**Table of mean nearest-neighbour distance and density for crystals of space group P6_3/mcm**

This table holds 11 crystals of space group P6_3/mcm. Each row gives the mean nearest-neighbour distance and density, calculated with MACE-MPA-0 in MACE 0.3.16.

```json
[
  {"crystal": "Sc5Sn3", "mean nearest-neighbour distance (Å)": 2.9365, "density (g/cm³)": 5.10},
  {"crystal": "Nb5Si3", "mean nearest-neighbour distance (Å)": 2.6141, "density (g/cm³)": 6.97},
  {"crystal": "La5Sn3I", "mean nearest-neighbour distance (Å)": 3.3249, "density (g/cm³)": 6.58},
  {"crystal": "Ti5Ge3", "mean nearest-neighbour distance (Å)": 2.5977, "density (g/cm³)": 5.84},
  {"crystal": "La5Ge3", "mean nearest-neighbour distance (Å)": 3.1298, "density (g/cm³)": 6.33},
  {"crystal": "Ti5Sn3", "mean nearest-neighbour distance (Å)": 2.7506, "density (g/cm³)": 6.43},
  {"crystal": "Y5Si3C", "mean nearest-neighbour distance (Å)": 2.7758, "density (g/cm³)": 4.54},
  {"crystal": "La5Sn3", "mean nearest-neighbour distance (Å)": 3.3024, "density (g/cm³)": 6.44},
  {"crystal": "La5Sb3", "mean nearest-neighbour distance (Å)": 3.2561, "density (g/cm³)": 6.71},
  {"crystal": "Zr5CuPb3", "mean nearest-neighbour distance (Å)": 2.8808, "density (g/cm³)": 9.44},
  {"crystal": "Hf5Si3", "mean nearest-neighbour distance (Å)": 2.7058, "density (g/cm³)": 11.09}
]
```

The mean nearest-neighbour distance neither rises nor falls in any clear way with the density here. The density of Hf5Si3 is 11.09 g/cm³. This is the highest value here. The lowest value belongs to Y5Si3C, at 4.54 g/cm³.